Calculated mean nearest-neighbour distance and band gap of 10 crystals of four elements. Method r2SCAN+D3(BJ), program VASP 6.6.1. Mean atomic mass: from the formula, not from the calculations.

| crystal | mean nearest-neighbour distance (Å) | band gap (eV) | mean atomic mass (u) |
|---|---|---|---|
| Bi4TeSe3S2 (Cm) | 2.8857 | 0.56 | 126.46 |
| GaBAsP (R3m) | 2.1487 | 0.22 | 46.61 |
| TaW2MoSe8 (Pmm2) | 2.5368 | 0.00 | 106.36 |
| VWMo2Te8 (Pm) | 2.7144 | 0.00 | 120.62 |
| Bi3SbTe4Se2 (Pm) | 3.0114 | 0.44 | 141.70 |
| Ga4Te2SeS (Cm) | 2.4723 | 0.89 | 80.64 |
| AlIn4Sb2As3 (R3m) | 2.6156 | 0.00 | 95.45 |
| AlGa4As4N (I-4m2) | 2.3217 | 0.65 | 61.96 |
| TaMoTe2Se2 (P3m1) | 2.6290 | 0.00 | 115.01 |
| GaB5PN5 (P3m1) | 1.6226 | 0.00 | 18.73 |

No clear link between mean nearest-neighbour distance and band gap appears here. 3 crystals contain molybdenum. Their mean band gap is 0.00 eV, that of the others 0.39 eV.